Status of the band gaps calculations for crystals that contain nitrogen

In this round I calculated band gaps for 6 crystals that contain nitrogen using VASP 6.6.1 with r2SCAN-L, and I list the values here. I did not relax the structures in this step. They come from an earlier relaxation with r2SCAN+D3(BJ). The mean atomic mass in the table is not a calculated result. It follows directly from the formula of each crystal.

| crystal | band gap (eV) | mean atomic mass (u) |
|---|---|---|
| H4CSN2 (Pnma) | 3.4 | 9.5 |
| CuH12C4N20F2 (P4nc) | 1.2 | 11.3 |
| CuH12C4Br2N20 (P4nc) | 0.9 | 14.5 |
| H7C14N2Cl (P-1) | 0.2 | 9.9 |
| Te2H3C4NO (P-1) | 0.0 | 30.6 |
| C4S3N5 (P-1) | 0.0 | 17.9 |

As far as I can see, the band gap tends to run against the mean atomic mass: where the mean atomic mass is higher, the band gap is usually smaller. The trend fails for CuH12C4N20F2 and H7C14N2Cl. CuH12C4N20F2 leads in mean atomic mass, 11.3 u to 9.9 u, and yet its band gap of 1.2 eV is larger than the 0.2 eV of H7C14N2Cl.